Calculated density of states near the Fermi level and maximum atomic spin moment of films that contain nickel

Here are the density of states near the Fermi level and maximum atomic spin moment I calculated for 8 films that contain nickel, using PW91 as implemented in FLEUR. Before these calculations, the structures were relaxed with PBE.

```
crystal,crystal structure,film,DOS within 0.2 eV of the Fermi level (states/eV per atom),max. spin moment of an atom (μB)
NiPt(101),P4/mmm,17.4 Å,1.529,0.82
Al2Fe3Ni5(110),–,"9 Å, Al at the surface",0.791,2.61
Fe4Ni3Ru2(10-10),–,"10 Å, Ru at the surface",1.264,2.61
Fe2Ni(001),I4/mmm,16.6 Å,0.889,2.80
Fe3Ni3Pt2(111),–,"9 Å, Ni at the surface",0.999,2.88
FeNi(110),–,"9 Å, Fe at the surface",0.855,2.94
MnInNi2(110),Heusler,4.3 Å,0.693,3.65
MnNi(110),P4/mmm,12.5 Å,0.580,3.65
```

The maximum atomic spin moment and the density of states near the Fermi level broadly run against each other here, so that a larger maximum atomic spin moment usually comes with a lower density of states near the Fermi level. Fe3Ni3Pt2(111) and Al2Fe3Ni5(110) go against the trend. With a maximum atomic spin moment of 2.88 μB, Fe3Ni3Pt2(111) lies above Al2Fe3Ni5(110) at 2.61 μB, while its density of states near the Fermi level is higher, at 0.999 states/eV per atom against 0.791 states/eV per atom. The density of states near the Fermi level ranges from 0.580 states/eV per atom for MnNi(110) up to 1.529 states/eV per atom for NiPt(101).